Maximum gap near the Fermi level, maximum atomic spin moment and change in volume per atom of magnesium-doped crystals

Calculations with PBEsol in VASP gave the maximum gap near the Fermi level, maximum atomic spin moment and change in volume per atom of 8 magnesium-doped crystals. The table below shows the results.

```
crystal    crystal structure                                                              defect  max. gap near the Fermi level (eV)  max. spin moment of an atom (μB)  change in volume (%)
YTaO4                   C2/c                                          Mg-doped, cell of 24 atoms                                 3.9                              0.11                -1.736
In2Ge2O7               Fd-3m                                          Mg-doped, cell of 44 atoms                                 1.5                              0.07                -0.526
AlCuO2              P6_3/mmc  Mg-doped, −1% biaxial strain in the (0001) plane, cell of 32 atoms                                 2.0                              0.11                -0.176
ZnCoO3                   R-3                                          Mg-doped, cell of 40 atoms                                 0.5                              0.68                 0.001
CoAgO2              P6_3/mmc                                          Mg-doped, cell of 32 atoms                                 0.2                              0.23                 1.142
GaBO3                   R-3c                                          Mg-doped, cell of 40 atoms                                 4.3                              0.05                 1.185
AlN                 wurtzite                                          Mg-doped, cell of 36 atoms                                 3.9                              0.14                 1.251
La2AlFeO6                R-3                                          Mg-doped, cell of 40 atoms                                 0.3                              1.15                 1.341
```

The maximum atomic spin moment of Mg-doped La2AlFeO6 is 1.15 μB. This is the largest value in the table. The maximum atomic spin moment of Mg-doped GaBO3 is the smallest, at 0.05 μB. The table shows a tendency. The larger the maximum gap near the Fermi level, the smaller the maximum atomic spin moment, in most cases. Mg-doped AlN and Mg-doped In2Ge2O7 are an exception. Mg-doped AlN has the larger maximum gap near the Fermi level (3.9 eV against 1.5 eV). Yet its maximum atomic spin moment is larger, at 0.14 μB against 0.07 μB.